The table lists the surface energy, mean nearest-neighbour distance and minimum direct gap of 7 films with (001) faces, all calculated with PBEsol in Quantum ESPRESSO.

```
crystal       crystal structure    film  surface energy (J/m²)  mean nearest-neighbour distance (Å)  minimum direct gap (eV)
PbSe(001)             rock salt   9.2 Å                  0.294                               2.9574                     0.68
SnS2(001)                 Fd-3m  10.4 Å                  0.391                               2.5250                     0.86
ZrS2(001)                P2_1/c  12.4 Å                  0.917                               2.4735                     1.13
CaSe(001)             rock salt  14.7 Å                  0.434                               2.9045                     2.00
AgCl(001)             rock salt  10.9 Å                  0.197                               2.6932                     2.16
ZrSO(001)                 P2_13   5.7 Å                  1.291                               2.1119                     2.43
CdSe2O5(001)               C2/c   5.2 Å                  0.214                               1.7641                     3.31
```

ZrSO(001) has the highest surface energy in the table, 1.291 J/m², while AgCl(001) has the lowest, 0.197 J/m². Plot mean nearest-neighbour distance against surface energy for this set and you get a scatter without an obvious trend. The mean surface energy is 0.866 J/m² for the 3 crystals that contain sulfur and 0.285 J/m² for all the others.